### Table: bulk modulus and shear modulus of crystals that contain tin

Here are bulk modulus and shear modulus for 12 crystals that contain tin. None of these are measured. They were calculated with SevenNet-l3i5 in SevenNet 0.13.0. Unlike the other columns, the mean atomic mass is not computed. The formula gives it.

<table>
<tr><th>crystal</th><th>structure</th><th>bulk modulus (GPa)</th><th>shear modulus (GPa)</th><th>mean atomic mass (u)</th></tr>
<tr><td>Si3SnO8</td><td>Imm2</td><td>239.5</td><td>139.5</td><td>28</td></tr>
<tr><td>Fe6SiSn</td><td>R-3m</td><td>158.2</td><td>43.4</td><td>60</td></tr>
<tr><td>Ba3HfSn2O9</td><td>P-3m1</td><td>147.1</td><td>92.2</td><td>65</td></tr>
<tr><td>NbSnPb2O6</td><td>P4/mmm</td><td>135.6</td><td>57.5</td><td>72</td></tr>
<tr><td>CaZrPd2Sn2</td><td>R3m</td><td>77.9</td><td>22.8</td><td>97</td></tr>
<tr><td>Si7Sn</td><td>P-43m</td><td>75.5</td><td>39.4</td><td>39</td></tr>
<tr><td>Si3Ge3Sn2</td><td>Pm</td><td>62.5</td><td>26.8</td><td>67</td></tr>
<tr><td>ZrSnS4</td><td>Pc</td><td>51.7</td><td>23.2</td><td>56</td></tr>
<tr><td>Li2Au2Sn2Sb3As</td><td>Fmm2</td><td>42.9</td><td>3.8</td><td>109</td></tr>
<tr><td>SiSn3</td><td>P-4m2</td><td>42.7</td><td>15.4</td><td>96</td></tr>
<tr><td>Sr3SnO</td><td>Pm-3m</td><td>35.7</td><td>19.4</td><td>80</td></tr>
<tr><td>Sn2Te5</td><td>C2/m</td><td>18.7</td><td>7.0</td><td>125</td></tr>
</table>

Compare bulk modulus and shear modulus. In most cases, the crystal with the higher bulk modulus also has the higher shear modulus. Compare CaZrPd2Sn2 with Si3Ge3Sn2. CaZrPd2Sn2 has the higher bulk modulus: 77.9 GPa against 62.5 GPa. Its shear modulus is lower, though: 22.8 GPa against 26.8 GPa. Group the crystals. 4 of them contain oxygen, with a mean shear modulus of 77.2 GPa. The others give a mean of 22.7 GPa. Si3SnO8 has the highest shear modulus, at 139.5 GPa. Li2Au2Sn2Sb3As has the lowest, at 3.8 GPa.